## How crystals of two elements differ in minimum direct gaps

Here are 10 crystals of two elements, with their minimum direct gaps as calculated with PBE+D2 using Quantum ESPRESSO. Structural relaxation was done beforehand, with PBE+D3(BJ). Of all the numbers in the table, only the mean atomic mass is fixed by the formula instead of calculated.

| crystal | structure | minimum direct gap (eV) | mean atomic mass (u) |
|---|---|---|---|
| InTe | P6_3/mmc | 0.29 | 121.2 |
| Sb2Se3 | Pnma | 0.82 | 96.1 |
| SnSe2 | CdI2 type | 0.80 | 92.2 |
| MoSe2 | P6_3/mmc | 1.46 | 84.6 |
| ZrS2 | I4_1/amd | 0.53 | 51.8 |
| As2S3 | P-1 | 1.81 | 49.2 |
| GeS2 | P4_2/nmc | 1.22 | 45.6 |
| Nb2O5 | C2/m | 2.91 | 38.0 |
| SiS2 | Ibam | 2.97 | 30.7 |
| SiC | P6_3/mmc | 1.60 | 20.0 |

As a rule, the minimum direct gap falls as the mean atomic mass rises in this table. Sb2Se3 and ZrS2 go against this tendency. Sb2Se3 has the higher mean atomic mass (96.1 u against 51.8 u), yet its minimum direct gap is larger than that of ZrS2: 0.82 eV compared with 0.53 eV. Looking at minimum direct gap alone, SiS2 leads with 2.97 eV, and InTe trails with 0.29 eV.